For 7 films with (10-10) faces, the electron affinity and band gap were calculated with LDA, using Quantum ESPRESSO, and the results are collected in the following table. The crystal structures had been relaxed with PBEsol before these calculations.

```
crystal          crystal structure                     film  electron affinity (eV)  band gap (eV)
Ga3SbAs2(10-10)                  –  10 Å, Sb at the surface                     4.2            0.2
Ca2HN(10-10)                 P-3m1                   15.0 Å                     1.6            0.6
BaP2C(10-10)                  R-3m                    9.0 Å                     3.8            0.8
GaAs(10-10)                      –  10 Å, As at the surface                     4.2            0.9
Ga3As2P(10-10)                   –   10 Å, P at the surface                     4.4            1.0
BaZnO2(10-10)               P3_121                   17.0 Å                     2.6            2.0
SiC(10-10)                wurtzite          5.3 Å, H-capped                     1.9            3.3
```

The largest electron affinity is found for Ga3As2P(10-10) and the smallest for Ca2HN(10-10). For this set, the band gap and the electron affinity appear to be unrelated. A mean electron affinity of 4.3 eV is found for the 3 crystals that contain gallium, compared with 2.5 eV for the rest.